The 11 crystals of space group C2/c that contain oxygen in the table below were treated with PBE in VASP 6.6.1, and their calculated effective electron mass, formation energy and minimum direct gap are listed. Mean atomic masses were computed from the chemical formulae and do not depend on the calculations.

```json
[
  {"crystal": "CO2", "electron mass (mₑ)": 1.09, "mean atomic mass (u)": 15, "formation energy (eV/atom)": -0.7658, "minimum direct gap (eV)": 7.0},
  {"crystal": "Li2ZrO3", "electron mass (mₑ)": 0.77, "mean atomic mass (u)": 26, "formation energy (eV/atom)": -2.7667, "minimum direct gap (eV)": 3.9},
  {"crystal": "Li6Hf2O7", "electron mass (mₑ)": 0.83, "mean atomic mass (u)": 34, "formation energy (eV/atom)": -2.6698, "minimum direct gap (eV)": 4.5},
  {"crystal": "Ga2Ge2O7", "electron mass (mₑ)": 0.29, "mean atomic mass (u)": 36, "formation energy (eV/atom)": -1.7091, "minimum direct gap (eV)": 2.5},
  {"crystal": "TaNbH2O6", "electron mass (mₑ)": 2.44, "mean atomic mass (u)": 37, "formation energy (eV/atom)": -2.2143, "minimum direct gap (eV)": 3.8},
  {"crystal": "Li2HfO3", "electron mass (mₑ)": 0.72, "mean atomic mass (u)": 40, "formation energy (eV/atom)": -2.8410, "minimum direct gap (eV)": 4.5},
  {"crystal": "Zn3Sb2O8", "electron mass (mₑ)": 0.29, "mean atomic mass (u)": 44, "formation energy (eV/atom)": -1.2653, "minimum direct gap (eV)": 1.4},
  {"crystal": "Li2PbO2", "electron mass (mₑ)": 0.61, "mean atomic mass (u)": 51, "formation energy (eV/atom)": -1.4642, "minimum direct gap (eV)": 2.5},
  {"crystal": "AlAuO3", "electron mass (mₑ)": 1.10, "mean atomic mass (u)": 54, "formation energy (eV/atom)": -1.3363, "minimum direct gap (eV)": 1.7},
  {"crystal": "Na2PbO2", "electron mass (mₑ)": 0.79, "mean atomic mass (u)": 57, "formation energy (eV/atom)": -1.1920, "minimum direct gap (eV)": 2.0},
  {"crystal": "InAuO3", "electron mass (mₑ)": 1.03, "mean atomic mass (u)": 72, "formation energy (eV/atom)": -0.7869, "minimum direct gap (eV)": 1.3}
]
```

The mean atomic mass broadly decreases as the minimum direct gap increases across the table. The comparison of Li2HfO3 with Ga2Ge2O7 runs counter to this trend. Although Li2HfO3 has the larger minimum direct gap of the two (4.5 eV against 2.5 eV), its mean atomic mass is higher (40 u against 36 u). Values of the minimum direct gap range from 1.3 eV for InAuO3 to 7.0 eV for CO2.